Table of volume per atom, density, minimum optical phonon frequency and maximum zone-centre phonon frequency without LO shift for a set of crystals of space group Cmmm

The table below lists the volume per atom, density, minimum optical phonon frequency and maximum zone-centre phonon frequency without LO shift of 14 crystals of space group Cmmm, all calculated with LDA in SIESTA.

\begin{tabular}{lrrrr}
\hline
crystal & volume per atom (Å³) & density (g/cm³) & min. optical phonon at Γ (cm⁻¹) & max. phonon at Γ, no LO shift (cm⁻¹) \\
\hline
WMo & 15.33 & 15.158 & 145.15 & 256.69 \\
AlW & 14.79 & 11.832 & 61.82 & 366.03 \\
HfSi & 16.52 & 10.383 & 90.20 & 324.04 \\
NbMo & 16.06 & 9.762 & 197.12 & 257.03 \\
HfSnO4 & 12.16 & 8.219 & 99.60 & 777.97 \\
TiMo & 15.12 & 7.898 & 181.92 & 242.16 \\
Ta2O5 & 13.41 & 7.814 & 18.50 & 891.59 \\
SnPb3S4 & 24.96 & 7.223 & 46.55 & 248.07 \\
SnSiO4 & 9.86 & 5.917 & 98.23 & 844.31 \\
ZrSi & 17.25 & 5.744 & 107.79 & 334.93 \\
ZrGeO4 & 11.02 & 5.724 & 98.43 & 799.11 \\
VSi & 12.36 & 5.310 & -60.02 & 439.49 \\
ScNbO4 & 11.51 & 4.852 & -45.42 & 820.28 \\
MgCdF4 & 12.67 & 4.648 & -39.45 & 507.67 \\
\hline
\end{tabular}

Crystals with a larger volume per atom mostly have a lower maximum zone-centre phonon frequency without LO shift, though the trend is not strict. An exception to this trend shows up with ZrSi and TiMo. Although ZrSi has the larger volume per atom of the two (17.25 Å³ against 15.12 Å³), its maximum zone-centre phonon frequency without LO shift is higher, at 334.93 cm⁻¹ against 242.16 cm⁻¹. A nearly equal volume per atom, 12.16 Å³ for HfSnO4 and 12.36 Å³ for VSi, does not mean a similar maximum zone-centre phonon frequency without LO shift: here it is 777.97 cm⁻¹ against 439.49 cm⁻¹. Negative values in this table of phonon frequencies are imaginary frequencies, listed with a minus sign by convention. Where they appear, the structure is not stable as given.